### Computed formation energy, band gap and mean nearest-neighbour distance for a set of crystals of space group Cm that contain oxygen

What follows is a table of 14 crystals of space group Cm that contain oxygen together with their formation energy, band gap and mean nearest-neighbour distance, each value calculated with PBEsol in VASP 6.6.1.

\begin{tabular}{lrrr}
\hline
crystal & formation energy (eV/atom) & band gap (eV) & mean nearest-neighbour distance (Å) \\
\hline
La4SeS3O4 & -2.71 & 1.00 & 2.303 \\
Zn4Se3O & -0.74 & 0.00 & 2.211 \\
CaHf2ZnO4F4 & -3.27 & 3.99 & 2.099 \\
CdSnO3 & -1.41 & 0.15 & 2.090 \\
MgSnO3 & -2.09 & 1.72 & 2.023 \\
Mg3Zn2CuO6 & -1.90 & 0.00 & 1.958 \\
Lu2ScNbO7 & -3.34 & 4.01 & 1.956 \\
Al3InCd2O8 & -2.17 & 1.20 & 1.948 \\
La4B2N3O2 & -1.90 & 0.00 & 1.929 \\
HfTiO4 & -3.35 & 3.10 & 1.905 \\
HfTi2VO8 & -3.07 & 0.24 & 1.857 \\
MgVSbO6 & -2.08 & 1.84 & 1.845 \\
SnSiO3 & -2.03 & 0.00 & 1.799 \\
ZnSiO3 & -2.08 & 1.00 & 1.742 \\
\hline
\end{tabular}

For most pairs of crystals in the table, the one whose formation energy is higher has the smaller band gap. The tendency does not hold for MgVSbO6 and HfTi2VO8. Here the crystal with the higher formation energy is MgVSbO6 (−2.08 eV/atom against −3.07 eV/atom), but the band gap of MgVSbO6 (1.84 eV) is larger than that of HfTi2VO8 (0.24 eV). The 3 crystals that contain hafnium have a mean band gap of 2.44 eV, while the remaining crystals average 0.99 eV.